## Minimum direct gap, electron affinity and ionisation energy across a set of single layers

Below, 9 single layers are compared by their minimum direct gap, electron affinity and ionisation energy, each calculated with rVV10 as implemented in the unnamed code.

| crystal | minimum direct gap (eV) | electron affinity (eV) | ionisation energy (eV) |
|---|---|---|---|
| CoAuH4O4 | 0.7 | 3.13 | 3.574 |
| GeS | 1.8 | 3.37 | 5.125 |
| WSe2 | 1.5 | 3.70 | 5.220 |
| Ge3SnI8 | 2.4 | 4.02 | 5.874 |
| SiSbTe3 | 1.5 | 4.15 | 5.193 |
| SiBiTe3 | 1.5 | 4.15 | 5.472 |
| AgBP2S6 | 1.2 | 4.60 | 5.825 |
| PbAs2Te2Se2 | 0.9 | 4.60 | 5.195 |
| InSe | 1.4 | 4.77 | 6.077 |

The ionisation energy spans from 3.574 eV for CoAuH4O4 up to 6.077 eV for InSe. Broadly, crystals with a larger electron affinity also tend to have a higher ionisation energy. PbAs2Te2Se2 does not fit this tendency: its electron affinity is larger than that of Ge3SnI8 (4.60 eV against 4.02 eV), yet its ionisation energy is lower (5.195 eV against 5.874 eV).